Calculated effective electron mass, electronic permittivity, elastic constant C44 and effective hole mass of crystals that contain tin

For 6 crystals that contain tin, the effective electron mass, electronic permittivity, elastic constant C44 and effective hole mass were calculated with PBE, using VASP, and are summarised in the table.

<table>
<tr><th>crystal</th><th>structure</th><th>electron mass (mₑ)</th><th>electronic relative permittivity</th><th>C44 (GPa)</th><th>hole mass (mₑ)</th></tr>
<tr><td>LiTiSnSbO6</td><td>R3</td><td>1.4</td><td>6.712</td><td>36.0</td><td>1.37</td></tr>
<tr><td>MgCdSn2O6</td><td>R3</td><td>0.2</td><td>4.420</td><td>43.1</td><td>2.34</td></tr>
<tr><td>TiGe2SnO6</td><td>P4/mmm</td><td>0.3</td><td>8.330</td><td>63.2</td><td>1.36</td></tr>
<tr><td>HfSnO3</td><td>cubic perovskite</td><td>0.3</td><td>7.394</td><td>64.4</td><td>0.41</td></tr>
<tr><td>Si5SnC6</td><td>P31m</td><td>0.4</td><td>7.632</td><td>132.9</td><td>0.65</td></tr>
<tr><td>SnSiO3</td><td>cubic perovskite</td><td>0.3</td><td>6.850</td><td>192.8</td><td>0.40</td></tr>
</table>

On the whole, the effective hole mass is smaller where the elastic constant C44 is higher, although the tendency is not strict. One departure from this is found for MgCdSn2O6 compared with LiTiSnSbO6. The elastic constant C44 is higher for MgCdSn2O6 (43.1 GPa against 36.0 GPa), but the effective hole mass is larger (2.34 mₑ against 1.37 mₑ). These results do not show that every crystal listed can be made. Some of them exist only on paper.